### Crystals of space group R-3m: Poisson's ratio, Young's modulus and mean nearest-neighbour distance

The table lists Poisson's ratio, Young's modulus and mean nearest-neighbour distance for 8 crystals of space group R-3m, calculated with PBEsol in Quantum ESPRESSO.

```
crystal    Poisson's ratio  Young's modulus (GPa)  mean nearest-neighbour distance (Å)
ScInCu2O4             0.37                  114.5                                 1.90
TaMo2B6               0.26                  452.9                                 1.94
Zr2VB6                0.16                  525.4                                 1.99
Y3InN4                0.25                  255.2                                 2.39
NaScS2                0.23                   89.7                                 2.64
ScInS2                0.26                   79.7                                 2.70
KAsS2                 0.24                   78.5                                 2.72
RbScS2                0.24                   80.8                                 2.75
```

The largest mean nearest-neighbour distance in the table belongs to RbScS2 (2.75 Å), the smallest mean nearest-neighbour distance to ScInCu2O4 (1.90 Å). The table shows a tendency for the Young's modulus to be lower in crystals whose mean nearest-neighbour distance is larger. The tendency does not hold in every case. Compare Zr2VB6 and ScInCu2O4: the former has the larger mean nearest-neighbour distance (1.99 Å against 1.90 Å), but its Young's modulus is higher (525.4 GPa against 114.5 GPa).